Calculated values: volume per atom, density of states near the Fermi level and density of crystals of three elements

This table covers 14 crystals of three elements. Their volume per atom, density of states near the Fermi level and density were obtained from calculations with PBE in VASP.

<table>
<tr><th>crystal</th><th>volume per atom (Å³)</th><th>DOS within 0.2 eV of the Fermi level (states/eV per atom)</th><th>density (g/cm³)</th></tr>
<tr><td>AgAu4Pd (P-6m2)</td><td>17.768</td><td>0.34</td><td>15.6</td></tr>
<tr><td>ZrTaGe2 (Pmmm)</td><td>18.140</td><td>0.52</td><td>9.6</td></tr>
<tr><td>Mn6AlIn (Pm-3)</td><td>12.471</td><td>1.48</td><td>7.8</td></tr>
<tr><td>CaY6Au (P-6m2)</td><td>30.158</td><td>1.88</td><td>5.3</td></tr>
<tr><td>ZnNi3N (Pm-3m)</td><td>10.696</td><td>0.68</td><td>7.9</td></tr>
<tr><td>TiTa3B4 (Pm-3m)</td><td>12.026</td><td>0.23</td><td>10.9</td></tr>
<tr><td>ZrIr3B2 (P6/mmm)</td><td>13.135</td><td>0.38</td><td>14.5</td></tr>
<tr><td>TlCdAg2 (Pmm2)</td><td>21.421</td><td>0.31</td><td>10.3</td></tr>
<tr><td>HfMoS5 (I4mm)</td><td>34.978</td><td>0.55</td><td>2.9</td></tr>
<tr><td>La2InNi2 (P4/mbm)</td><td>22.831</td><td>0.70</td><td>7.4</td></tr>
<tr><td>Al3CoRh (P3m1)</td><td>14.677</td><td>0.71</td><td>5.5</td></tr>
<tr><td>YMg3Si2 (P6/mmm)</td><td>20.737</td><td>0.48</td><td>2.9</td></tr>
<tr><td>LaRu2As2 (I4/mmm)</td><td>19.197</td><td>0.53</td><td>8.5</td></tr>
<tr><td>LaRh2Si2 (I4/mmm)</td><td>17.710</td><td>0.54</td><td>7.5</td></tr>
</table>

CaY6Au shows the highest density of states near the Fermi level in the table (1.88 states/eV per atom), while TiTa3B4 shows the lowest density of states near the Fermi level (0.23 states/eV per atom). On the whole, the density falls as the density of states near the Fermi level rises, though the trend admits exceptions. Mn6AlIn has a higher density of states near the Fermi level than YMg3Si2 (1.48 states/eV per atom against 0.48 states/eV per atom), yet its density is higher, at 7.8 g/cm³ against 2.9 g/cm³.